We computed the ionisation energy, electron affinity and minimum direct gap of 8 films that contain zinc at the RPBE level in SIESTA, and the table gathers the values. The geometries used throughout were relaxed beforehand with PBE, a different method from the one used for the properties.

| crystal | crystal structure | film | ionisation energy (eV) | electron affinity (eV) | minimum direct gap (eV) |
|---|---|---|---|---|---|
| Mg2ZnCdS4(11-20) | P3m1 | 4.0 Å | 6.2 | 2.85 | 3.391 |
| ZnS(11-20) | P6_3mc | 9.6 Å | 6.1 | 3.20 | 2.943 |
| Zn5Se2S3(11-20) | R3m | 7.9 Å | 6.0 | 3.29 | 2.731 |
| Mg2ZnHgTe4(11-20) | R3m | 4.6 Å | 5.5 | 3.01 | 2.496 |
| MgZn4Te5(11-20) | R3m | 8.8 Å | 5.3 | 3.09 | 2.208 |
| Mg2Zn2HgTe5(11-20) | R3m | 9.1 Å | 5.4 | 3.51 | 1.851 |
| La2ZnP2Te(11-20) | P-6m2 | 4.6 Å | 4.6 | 3.30 | 1.419 |
| ZnSiN2(11-20) | P3m1 | 4.6 Å | 5.3 | 4.15 | 1.190 |

At the top end of the electron affinity values sits ZnSiN2(11-20) with 4.15 eV. At the bottom end is Mg2ZnCdS4(11-20) with 2.85 eV. The minimum direct gap and the electron affinity largely run against each other here: a larger minimum direct gap usually comes with a smaller electron affinity.

Compare ZnS(11-20) and Mg2ZnHgTe4(11-20). ZnS(11-20) has the larger minimum direct gap, 2.943 eV against 2.496 eV, yet the electron affinity of ZnS(11-20), at 3.20 eV, is larger than the 3.01 eV of Mg2ZnHgTe4(11-20). Splitting the table, we find a mean electron affinity of 3.11 eV for the 4 crystals that contain magnesium and of 3.49 eV for all others.